Computed elastic constant C12, formation energy, elastic constant C11 and shear modulus in crystals that contain silicon

For 10 crystals that contain silicon I calculated the elastic constant C12, formation energy, elastic constant C11 and shear modulus with MACE-MPA-0, using MACE, and the following table sets out the results.

```
crystal     structure  C12 (GPa)  formation energy (eV/atom)  C11 (GPa)  shear modulus (GPa)
MgCu2SiS4       P-3m1       19.7                       −0.38         52                   11
LaGdSi4         I-4m2       72.0                       −0.63        112                   42
HgSiPN           P3m1       76.7                        0.09        133                   27
Na2MgSi2O6        R-3       32.3                       −2.46        137                   32
SrZrRu2Si2       P4mm       78.8                       −0.59        179                   46
CoPdRu2Si8       P4mm      144.1                       −0.33        180                   36
Ni8Si7Ge           R3      139.1                       −0.42        272                   61
Co3RuSi3Ge         R3      131.3                       −0.51        351                  111
Si7PbC8          P3m1      120.1                        0.01        393                  131
Ta6AlSiC4       P-6m2      164.2                       −0.59        448                  143
```

Here formation energy and elastic constant C12 do not follow each other in any obvious way. Of the crystals in the table, HgSiPN has the highest formation energy (0.09 eV/atom) and Na2MgSi2O6 the lowest (−2.46 eV/atom).